# Elastic constant C12 and elastic constant C33 of crystals of space group P-4m2

PBE+D3(BJ) calculations with CP2K were performed for 13 crystals of space group P-4m2, and the resulting elastic constant C12 and elastic constant C33 are given in the table.

| crystal | C12 (GPa) | C33 (GPa) |
|---|---|---|
| CdHgTeS | 30.1 | 56.1 |
| AlInAs2 | 27.1 | 89.6 |
| AlInP2 | 32.9 | 107.5 |
| Al2PN | 65.6 | 162.0 |
| InBAs2 | 33.4 | 149.8 |
| CdHgS2 | 37.6 | 66.8 |
| Al4As3P | 29.3 | 114.3 |
| GeSn2C | 37.0 | 112.7 |
| B2SbAs | 16.5 | 228.0 |
| Ga2SbP | 20.5 | 100.3 |
| GaAlN2 | 49.8 | 268.3 |
| InAlN2 | 55.0 | 218.6 |
| AlBAs2 | 21.6 | 186.9 |

The upper end of the elastic constant C12 range is occupied by Al2PN (65.6 GPa) and the lower end by B2SbAs (16.5 GPa). Within this table, the elastic constant C33 shows no systematic dependence on the elastic constant C12. The 3 crystals that contain nitrogen show a mean elastic constant C12 of 56.8 GPa, compared with 28.6 GPa for the remaining ones.